Crystals that contain phosphorus compared by band gap and effective hole mass

Below you will find 7 crystals that contain phosphorus, each with its band gap and effective hole mass. These numbers were calculated, not measured: the method is MS0, and the program is VASP 6.6.1.

```
crystal   structure  band gap (eV)  hole mass (mₑ)
GaB2SbP2       P3m1           0.73            0.26
Al3SbAsP       Imm2           1.57            0.29
Ga3SbAsP       Imm2           0.56            0.11
Al3AsP2        Imm2           2.04            0.38
In3AsP2        Imm2           0.62            0.12
B3SbAsP        Imm2           1.03            0.26
AlB2SbP2       P3m1           0.89            0.31
```

Crystals with a larger effective hole mass mostly have a larger band gap as well. AlB2SbP2 and Al3SbAsP go against this. With 0.31 mₑ, AlB2SbP2 has the larger effective hole mass (for Al3SbAsP it is 0.29 mₑ), but the band gap of AlB2SbP2, 0.89 eV, is smaller than that of Al3SbAsP, 1.57 eV.